# Point defects in crystals that contain nitrogen: calculated distance to the site's neighbours and change in volume per atom

This memo covers 16 point defects in crystals that contain nitrogen. Their distance to the site's neighbours and change in volume per atom come from MACE-MPA-0 calculations run in MACE and are given in the table that follows.

\begin{tabular}{lrrrr}
\hline
crystal & crystal structure & defect & mean distance to neighbours (Å) & change in volume (\%) \\
\hline
Y2Sc2AlN5 & Cm & 10\% Pb & 2.480 & 1.3 \\
YN & P6\_3/mmc & O-doped, cell of 48 atoms & 2.425 & -0.2 \\
Ga2InN3 & P-3m1 & Pb-doped, cell of 24 atoms & 2.423 & 2.6 \\
ZrHfNbN3 & Imm2 & O-doped, cell of 30 atoms & 2.420 & 1.0 \\
YSc2InN4 & Pmm2 & 25\% C, +2\% biaxial strain in the (001) plane & 2.363 & 0.7 \\
CrMo2N3 & P-6m2 & 12.5\% Sb & 2.358 & 3.1 \\
YSc4N5 & C2/m & 10\% C & 2.354 & 1.5 \\
Hf4CN3 & Pm-3m & H-doped, cell of 32 atoms & 2.319 & 0.2 \\
Hf3AlN & Cmcm & C-doped, cell of 30 atoms & 2.262 & 0.5 \\
ZrHf3N4 & Pm-3m & C-doped, cell of 32 atoms & 2.252 & 0.2 \\
ZrHf2Ti2N5 & R3m & Ta-doped, cell of 40 atoms & 2.231 & -0.7 \\
Zr2InN & P6\_3/mmc & Mo-doped, cell of 32 atoms & 2.184 & -0.9 \\
GaAlN2 & P3m1 & 12.5\% Pb & 2.179 & 3.2 \\
AlN & wurtzite & 12.5\% Zn & 2.007 & 1.4 \\
BN & wurtzite & Hg-doped, cell of 36 atoms & 1.954 & 8.2 \\
MgSiN2 & Pna2\_1 & 25\% B & 1.620 & -4.8 \\
\hline
\end{tabular}

Of the crystals listed, Y2Sc2AlN5 with 10% Pb has the largest distance to the site's neighbours (2.480 Å) and MgSiN2 with 25% B has the smallest distance to the site's neighbours (1.620 Å). In this table, distance to the site's neighbours and change in volume per atom show no clear relation to each other.